**Crystals that contain indium: formation energy and density of states near the Fermi level**

For 11 crystals that contain indium, the formation energy and density of states near the Fermi level were calculated with PBE, using GPAW, and are given below. The column of mean atomic mass was derived from the formulas alone.

```
crystal	mean atomic mass (u)	formation energy (eV/atom)	DOS within 0.2 eV of the Fermi level (states/eV per atom)
InCo4P (P-6m2)	63.59	0.16	1.53
Zr2Al3In3 (P-4m2)	75.98	-0.26	0.52
InB3Sb4 (Pm)	79.29	0.47	0.16
In3Pt3BC (Amm2)	119.07	0.26	0.43
ZnInNiSn (P3m1)	89.40	-0.11	0.46
GaIn3Ag3Au (Amm2)	116.85	-0.03	0.32
KIn4 (I4/mmm)	99.68	-0.15	0.39
LiIn2 (CdI2 type)	78.86	-0.16	0.31
InCu6Bi (Pmm2)	88.13	0.08	0.30
InCdSn2 (Heusler)	116.16	0.09	0.55
In2Ge2Te4S (Cm)	101.93	-0.15	0.30
```

Sorting the crystals by mean atomic mass did not bring the densities of states near the Fermi level into any clear order. The highest density of states near the Fermi level in the table, 1.53 states/eV per atom, was found for InCo4P. The lowest, 0.16 states/eV per atom, was found for InB3Sb4.